Calculated minimum direct gap, electron affinity and ionisation energy for films with (010) faces

The table below lists minimum direct gap, electron affinity and ionisation energy for 7 films with (010) faces, all calculated with TPSS in VASP. Structures came from an earlier relaxation with PBEsol.

| crystal | crystal structure | film | minimum direct gap (eV) | electron affinity (eV) | ionisation energy (eV) |
|---|---|---|---|---|---|
| Y2HfGeO7(010) | Cm | 4.6 Å | 3.489 | 1.5 | 4.90 |
| MgZn3SeS3(010) | Cm | 9.7 Å | 2.816 | 3.3 | 6.12 |
| AlBN2(010) | Pmc2_1 | 5.0 Å | 1.992 | 3.1 | 5.11 |
| GeSe2(010) | Fdd2 | 9.8 Å | 1.208 | 4.5 | 5.74 |
| Al4Sb3As(010) | Cm | 8.6 Å | 1.186 | 4.2 | 5.02 |
| Ge2TeS(010) | Cm | 8.0 Å | 0.906 | 4.0 | 4.82 |
| Al3AsP2(010) | Imm2 | 5.9 Å | 0.649 | 5.2 | 5.39 |

- There is a tendency for minimum direct gap and electron affinity to move in opposite directions: where the minimum direct gap is larger, the electron affinity is usually smaller.
- Not every crystal follows the trend. For GeSe2(010) the minimum direct gap is 1.208 eV, larger than the 0.906 eV of Ge2TeS(010), and still its electron affinity (4.5 eV) is larger than that of Ge2TeS(010) (4.0 eV).
- The largest electron affinity in the table belongs to Al3AsP2(010) at 5.2 eV, and the smallest to Y2HfGeO7(010) at 1.5 eV.